# Computed volume per atom and longitudinal speed of sound for crystals of space group P3m1

For 8 crystals of space group P3m1, the volume per atom and longitudinal speed of sound were calculated with PBEsol using the unnamed code. The results are tabulated below.

| crystal | volume per atom (Å³) | longitudinal speed of sound (km/s) |
|---|---|---|
| HfTa2SiC4 | 13.3 | 5.376 |
| Ta3WC2 | 13.3 | 5.610 |
| TaNbN | 13.3 | 6.099 |
| In2SbP | 29.8 | 3.943 |
| V3Al2WC2 | 12.1 | 7.280 |
| Y3Sc2InN6 | 12.9 | 7.567 |
| HfVWC3 | 10.3 | 6.913 |
| In2SbAs | 31.3 | 3.700 |

In most cases, a crystal with a larger volume per atom showed a lower longitudinal speed of sound. Against this tendency, the longitudinal speed of sound of Y3Sc2InN6 (7.567 km/s) was higher than that of HfVWC3 (6.913 km/s), even though Y3Sc2InN6 had the larger volume per atom (12.9 Å³ against 10.3 Å³). The volume per atom was largest for In2SbAs (31.3 Å³) and smallest for HfVWC3 (10.3 Å³). Mean volume per atom: 24.7 Å³ for the 3 crystals that contain indium, 12.5 Å³ for the others.